The table below lists the maximum gap near the Fermi level and substitution energy of 8 germanium-doped crystals, calculated with PBE+D3(BJ) in GPAW.

```
crystal     crystal structure                                                                 defect  max. gap near the Fermi level (eV)  substitution energy (eV)
GaS                  P6_3/mmc  Ge-doped, −2.25% biaxial strain in the (0001) plane, cell of 32 atoms                                0.98                       1.8
Al2SeS                    R3m                                             Ge-doped, cell of 28 atoms                                1.29                       1.7
GaSe                      R3m                                             Ge-doped, cell of 28 atoms                                0.40                       1.6
Ga4TeSe2S                P3m1                                             Ge-doped, cell of 32 atoms                                0.24                       1.5
Ga3Te2Se                 C2/m                                             Ge-doped, cell of 36 atoms                                0.48                       1.2
Sn2SeS3                  P3m1                                             Ge-doped, cell of 24 atoms                                0.42                       0.7
Sb2TeSe2                 R-3m     Ge-doped, +3% biaxial strain in the (0001) plane, cell of 35 atoms                                0.20                       0.4
Bi2Sb2Te5S                 Cm                                             Ge-doped, cell of 30 atoms                                0.24                       0.3
```

Among these crystals, the largest maximum gap near the Fermi level belongs to Ge-doped Al2SeS, at 1.29 eV, and the smallest to Ge-doped Sb2TeSe2, at 0.20 eV. In general, a higher substitution energy goes with a larger maximum gap near the Fermi level in this table, though not in every case. This does not hold for Ge-doped GaSe and Ge-doped Ga3Te2Se. The substitution energy of Ge-doped GaSe is higher (1.6 eV against 1.2 eV), while its maximum gap near the Fermi level is smaller (0.40 eV against 0.48 eV). An exception of the same kind is Ge-doped Ga4TeSe2S compared with Ge-doped Sn2SeS3. Here Ge-doped Ga4TeSe2S has the higher substitution energy (1.5 eV against 0.7 eV for Ge-doped Sn2SeS3), and its maximum gap near the Fermi level is nevertheless smaller (0.24 eV against 0.42 eV). A mean maximum gap near the Fermi level of 0.29 eV holds for the 4 crystals that contain tellurium, against 0.77 eV for all others. Only neutral defects are considered. The energies take the pure elements as the source and sink of exchanged atoms.